**Point defects in crystals that contain strontium, calculated gap between filled and empty levels and substitution energy**

For 9 point defects in crystals that contain strontium, the gap between filled and empty levels and substitution energy were computed at the r2SCAN+rVV10 level in the unnamed plane-wave code and are listed here.

| crystal | crystal structure | defect | gap between filled and empty levels (eV) | substitution energy (eV) |
|---|---|---|---|---|
| Sr3V2O8 | R-3m | Nb-doped, cell of 26 atoms | 4.109 | 0.185 |
| Sr4SnO6 | R-3c | Ge-doped, cell of 44 atoms | 3.617 | 0.024 |
| Sr3Ti2O7 | I4/mmm | Se-doped, cell of 48 atoms | 1.678 | 5.657 |
| SrHBr | P4/nmm | Te-doped, cell of 48 atoms | 0.705 | 3.314 |
| SrTiO3 | I4/mcm | V-doped, cell of 40 atoms | 0.161 | 5.296 |
| SrYCuSe3 | Cmcm | Zn-doped, cell of 36 atoms | 0.000 | 0.718 |
| SrAgBiSe3 | P2_1/m | Sn-doped, cell of 24 atoms | 0.000 | 0.440 |
| SrCuAs | P6_3/mmc | Pd-doped, cell of 24 atoms | 0.000 | -0.506 |
| Sr2NbAlO6 | Fm-3m | Pb-doped, cell of 40 atoms | 0.000 | 9.210 |

The substitution energy was highest for Pb-doped Sr2NbAlO6 (9.210 eV) and lowest for Pd-doped SrCuAs (-0.506 eV). In this table, the gap between filled and empty levels and the substitution energy showed no clear relation to each other.

The energies listed are for neutral defects, taking the pure elements as the source and sink of atoms.